We calculated the band gaps of 7 crystals that contain sodium. The calculations used r2SCAN and were run in GPAW. Before these calculations, the structures had been relaxed with PBEsol. The mean atomic mass comes from the formula, not from the calculations.

```
crystal            mean atomic mass (u)  band gap (eV)
NaSb (P4/mmm)                        72           0.00
Na2ZrSe3 (P-1)                       62           1.50
NaLiBi2O6 (R3)                       54           1.73
NaTi2AsC (P4mm)                      41           0.00
K2NaCl3 (P-3m1)                      35           5.84
NaSr2ClO6 (Fm-3m)                    33           1.81
NaLi2F3 (Immm)                       16           8.50
```

In general, a larger band gap goes with a lower mean atomic mass. Na2ZrSe3 and NaTi2AsC go against this. Na2ZrSe3 has a larger band gap (1.50 eV against 0.00 eV), yet its mean atomic mass is higher (62 u against 41 u).